This page collects calculated minimum direct gap and electron affinity for 14 films with (11-20) faces. The calculations were carried out in VASP 6.6.1 at the PBE level. Prior to these calculations, the structures were relaxed with PBEsol.

| crystal | crystal structure | film | minimum direct gap (eV) | electron affinity (eV) |
|---|---|---|---|---|
| MgGeN2(11-20) | P3m1 | 16.0 Å | 0.60 | 3.98 |
| ScGaN2(11-20) | R3m | 6.6 Å | 1.85 | 2.58 |
| Hg2PBr(11-20) | R3m | 8.6 Å | 1.21 | 4.07 |
| Cd2HgTe2Se(11-20) | P3m1 | 6.7 Å | 1.20 | 3.99 |
| BN(11-20) | wurtzite | 5.1 Å | 3.92 | 2.63 |
| SiGe2Sn(11-20) | R3m | 6.2 Å, H-capped | 1.44 | 3.38 |
| Al2BAs3(11-20) | P3m1 | 9.5 Å | 0.76 | 4.42 |
| GaInN2(11-20) | P3m1 | 10.1 Å | 0.77 | 4.59 |
| AgBr(11-20) | wurtzite | 17.4 Å | 1.42 | 4.64 |
| SiC(11-20) | wurtzite | 7.7 Å, H-capped | 3.06 | 2.11 |
| LaYO3(11-20) | P3m1 | 3.8 Å | 3.12 | 1.51 |
| GaInSb2(11-20) | P3m1 | 4.5 Å | 1.28 | 3.74 |
| Ge3Sn(11-20) | R3m | 4.2 Å, H-capped | 1.99 | 3.25 |
| WO3(11-20) | P6/mmm | 12.3 Å | 0.65 | 6.26 |

Among the listed crystals, the minimum direct gap is largest for BN(11-20), at 3.92 eV, and smallest for MgGeN2(11-20), at 0.60 eV. Electron affinity and minimum direct gap tend to run in opposite directions: where the electron affinity is larger, the minimum direct gap is mostly smaller. AgBr(11-20) and MgGeN2(11-20) go against this. Although the electron affinity of AgBr(11-20) (4.64 eV) is larger than that of MgGeN2(11-20) (3.98 eV), a larger minimum direct gap is obtained for AgBr(11-20): 1.42 eV against 0.60 eV.